**Maximum atomic spin moment and gap between filled and empty levels for a set of point defects in crystals that contain potassium**

Listed below are the maximum atomic spin moment and gap between filled and empty levels of 13 point defects in crystals that contain potassium. All values were obtained from LDA calculations in CP2K. The calculations used crystal structures that had been relaxed with PBEsol.

\begin{tabular}{lrrrr}
\hline
crystal & crystal structure & defect & max. spin moment of an atom (μB) & gap between filled and empty levels (eV) \\
\hline
KNiF3 & cubic perovskite & Tl-doped, cell of 30 atoms & 1.5 & 1.01 \\
KAlGeO4 & P31c & Bi-doped, cell of 42 atoms & 0.2 & 0.46 \\
K3Na3B2S6 & P-1 & Sb-doped, cell of 28 atoms & 0.8 & 0.29 \\
K2Se & I4/mmm & Se-on-K antisite, +1.5\% biaxial strain in the (001) plane, cell of 24 atoms & 0.4 & 0.16 \\
KMgF3 & cubic perovskite & Hg-doped, cell of 35 atoms & 0.8 & 0.14 \\
RbKMg2F6 & P4/mmm & F vacancy (site 1 of 3), cell of 29 atoms & 0.5 & 0.04 \\
K2V2MnO7 & P-42\_1m & Ti-doped, cell of 24 atoms & 4.4 & 0.03 \\
K4SnTe4 & P-43m & 25\% As & 0.8 & 0.00 \\
K3SbTe4 & I-43m & As-doped, cell of 32 atoms & 0.7 & 0.00 \\
K5CuSb2 & R-3m & Ge-doped, +1.2\% biaxial strain in the (0001) plane, cell of 32 atoms & 0.5 & 0.00 \\
K2NaCl3 & P-3m1 & Se-doped, cell of 24 atoms & 0.9 & 0.00 \\
KInTe2 & I4/mcm & Ti-doped, cell of 32 atoms & 0.9 & 0.00 \\
KNaTiO3 & C2/c & Na vacancy, cell of 35 atoms & 0.2 & 0.00 \\
\hline
\end{tabular}

For the 3 crystals that contain fluorine, the mean gap between filled and empty levels is 0.40 eV. For the remaining crystals it is 0.09 eV. No clear relation between the maximum atomic spin moment and the gap between filled and empty levels is apparent in this table.